Table of formation energy and volume per atom for crystals that contain zirconium

I calculated the formation energy and volume per atom of 15 crystals that contain zirconium with r2SCAN, using the unnamed plane-wave code, and put the results in the table below. The mean atomic mass isn't a calculated result. It follows directly from the formula.

```
crystal,formation energy (eV/atom),volume per atom (Å³),mean atomic mass (u)
ZrTiTa2W2 (Pmna),0.16,17.984,144.78
ZrTaV4 (I2_12_12_1),-0.01,15.689,79.32
Zr2V2ReW (C2/m),-0.26,17.181,109.06
ZrHf2SiC4 (P3m1),-0.34,14.621,65.54
ZrTaWMoSi8 (P2),-0.35,14.491,64.72
ZrInNi4 (F-43m),-0.38,13.459,73.47
ZrHfTi2Si4 (Pmmm),-0.49,16.053,59.72
Zr2Hf4TiIrSi8 (Pm),-0.75,16.420,85.07
Zr3HfAl2C2 (P3m1),-0.78,17.176,66.27
ZrMoN2 (P4/mmm),-1.04,11.073,53.80
ZrTa2N3 (I4/mmm),-1.28,11.088,82.52
ZrHfGe2O8 (I-4m2),-2.80,11.692,45.25
Zr3WO8 (P1),-3.18,11.433,48.79
Zr3NbO8 (I4/mmm),-3.38,10.810,41.21
ZrHfO4 (Pnc2),-3.75,12.357,55.62
```

I get the highest formation energy for ZrTiTa2W2, 0.16 eV/atom, and the lowest formation energy for ZrHfO4, -3.75 eV/atom. In general, the formation energy and the volume per atom go up together here. Where the formation energy is higher, the volume per atom tends to be larger too. One case that doesn't fit is ZrHf2SiC4 compared with Zr3HfAl2C2. The formation energy of ZrHf2SiC4 is -0.34 eV/atom and that of Zr3HfAl2C2 is -0.78 eV/atom, but the volume per atom of ZrHf2SiC4 (14.621 Å³) is smaller than the 17.176 Å³ of Zr3HfAl2C2.